**Computed mean nearest-neighbour distance and density across crystals that contain carbon**

This page gives calculated mean nearest-neighbour distance and density for 14 crystals that contain carbon. The calculations were done in VASP at the PBE level. Unlike the other columns, the mean atomic mass needs no calculation beyond the formula.

\begin{tabular}{lrrr}
\hline
crystal & mean nearest-neighbour distance (Å) & mean atomic mass (u) & density (g/cm³) \\
\hline
Hg3Ru9BC2 (P-3m1) & 2.22 & 103.1 & 12.23 \\
Ta2SiC (R-3m) & 2.33 & 100.5 & 11.78 \\
Hf3TiC3N (R3m) & 2.25 & 79.2 & 11.14 \\
SnPb4C3 (P-43m) & 2.47 & 122.9 & 8.45 \\
Ti3Ta3Al2C4 (P3m1) & 2.27 & 65.7 & 8.40 \\
Nb4C3N (Pmm2) & 2.25 & 52.7 & 7.66 \\
NbC (WC type) & 2.28 & 52.5 & 7.49 \\
Zr4Mo2CN (P-3m1) & 2.46 & 72.9 & 7.44 \\
Nb2V2MoC5 (R-3m) & 2.16 & 44.4 & 7.22 \\
Zr2NbC3 (Immm) & 2.29 & 51.9 & 6.95 \\
Li3CuB4C4 (P2/m) & 1.80 & 14.6 & 3.04 \\
Al8Si3C3 (Cm) & 2.15 & 24.0 & 2.50 \\
Si7C (P3m1) & 2.19 & 26.1 & 2.42 \\
RbB2C6 (Amm2) & 1.65 & 19.9 & 2.23 \\
\hline
\end{tabular}

There is a rough trend that the mean atomic mass is higher where the mean nearest-neighbour distance is larger. The trend breaks for Zr2NbC3 and Hg3Ru9BC2. Zr2NbC3 has a mean nearest-neighbour distance of 2.29 Å and Hg3Ru9BC2 one of 2.22 Å, yet the mean atomic mass is 51.9 u for Zr2NbC3 and 103.1 u for Hg3Ru9BC2, so lower for Zr2NbC3. Because PBE usually gives slightly larger volumes than measured, the densities here are likely slightly too low.